# Selected point defects in crystals that contain indium and their calculated distance to the site's neighbours, maximum gap near the Fermi level and change in volume per atom

For 12 point defects in crystals that contain indium, the distance to the site's neighbours, maximum gap near the Fermi level and change in volume per atom given here were obtained from calculations with PBE, performed in Quantum ESPRESSO.

```
crystal    crystal structure                      defect  mean distance to neighbours (Å)  max. gap near the Fermi level (eV)  change in volume (%)
AlGa2InO6                 R3  Si-doped, cell of 40 atoms                             1.84                               2.265                  0.20
AlGaIn2N4               P3m1  Si-doped, cell of 32 atoms                             1.85                               0.232                 −0.23
GaInN2                    Cm  Ge-doped, cell of 36 atoms                             1.92                               0.278                  0.45
AlGa4InN6               P3m1   O-doped, cell of 48 atoms                             2.04                               0.464                  0.80
AlInCdO4                 R3m  Sn-doped, cell of 28 atoms                             2.06                               0.658                  4.09
AlIn3N4                 P3m1  Zn-doped, cell of 32 atoms                             2.16                               0.259                  0.86
ScInN2                  R-3m  Ti-doped, cell of 32 atoms                             2.21                               1.062                 −1.42
Sc2InN3               I4/mmm   C-doped, cell of 30 atoms                             2.30                               0.258                  0.74
GaInP2                 P-4m2  Mg-doped, cell of 32 atoms                             2.51                               0.862                 −0.56
ScGa2InO6              P-3m1   P-doped, cell of 30 atoms                             2.54                               0.420                  6.82
Y2ScInN4                Pmmm  Si-doped, cell of 32 atoms                             2.63                               0.288                  5.66
InMo3Se3              P6_3/m  Sb-doped, cell of 28 atoms                             2.89                               0.377                  2.20
```

The values given here reveal no systematic dependence of the change in volume per atom on the maximum gap near the Fermi level.